Here are 6 point defects in crystals that contain fluorine, each with its maximum gap near the Fermi level and maximum atomic spin moment. The numbers come from calculations with rSCAN, run in VASP. The geometries used here were relaxed in advance with PBE.

| crystal | crystal structure | defect | max. gap near the Fermi level (eV) | max. spin moment of an atom (μB) |
|---|---|---|---|---|
| NaBiF4 | R-3m | Se-doped, cell of 24 atoms | 3.3 | 0.5 |
| Na3HfF8 | Cmcm | H interstitial, cell of 25 atoms | 5.4 | 0.5 |
| CaSnF6 | R-3 | Sb-doped, cell of 32 atoms | 3.6 | 0.3 |
| CaF2 | Pnma | Bi-doped, cell of 24 atoms | 4.1 | 0.6 |
| BaLiGaF6 | P312 | H interstitial, cell of 28 atoms | 3.8 | 0.4 |
| CsBe2BO3F2 | R32 | Be vacancy, cell of 35 atoms | 5.8 | 0.4 |

Sorting the crystals by maximum atomic spin moment does not sort them by maximum gap near the Fermi level in any recognisable way. The maximum gap near the Fermi level spans a range from 3.3 eV for Se-doped NaBiF4 to 5.8 eV for the Be vacancy in CsBe2BO3F2.